## Density, mean nearest-neighbour distance and band gap of crystals that contain zinc: calculated values

We calculated the density, mean nearest-neighbour distance and band gap of 15 crystals that contain zinc with PBEsol, running VASP, and the values are set out in the table below.

```
crystal             density (g/cm³)  mean nearest-neighbour distance (Å)  band gap (eV)
LaZnPt4 (Cmmm)                15.23                                 2.69            0.0
Zn6Bi3As (R-3m)                7.39                                 2.60            0.0
ZnSb (P6/mmm)                  6.81                                 2.76            0.0
La2ZrZnO6 (Fm-3m)              6.75                                 2.17            1.7
BaZnSbF (P4/nmm)               6.13                                 2.68            0.0
Zn2SnPbAs4 (Ama2)              6.12                                 2.50            0.0
ZnCd3Te3Se (Amm2)              5.78                                 2.64            0.6
Sc2ZnSn (P4/mmm)               5.73                                 2.92            0.0
Mg3ZnGe4Te12 (Pm)              5.64                                 2.77            0.0
Mg4ZnCdO6 (P2/m)               5.10                                 2.12            2.4
Mg3ZnCd2Te6 (P31m)             4.78                                 2.72            1.3
Zn6SeS5 (P31m)                 4.43                                 2.33            2.0
Rb2BaZnF6 (P4/mmm)             3.97                                 2.35            3.9
ZnSO4 (Pnma)                   3.91                                 1.56            4.0
K2ZnO2 (Immm)                  3.35                                 2.26            0.5
```

As a tendency, the band gap decreased across the table as the density increased. An exception was found in La2ZrZnO6 and Mg3ZnGe4Te12. Although the density was higher for La2ZrZnO6 (6.75 g/cm³) than for Mg3ZnGe4Te12 (5.64 g/cm³), the band gap of La2ZrZnO6 was larger: 1.7 eV against 0.0 eV. The crystals ZnSb and La2ZrZnO6 had nearly the same density, 6.81 g/cm³ and 6.75 g/cm³, but clearly different values of the band gap: 0.0 eV and 1.7 eV. Measured band gaps are usually larger than those calculated with PBEsol.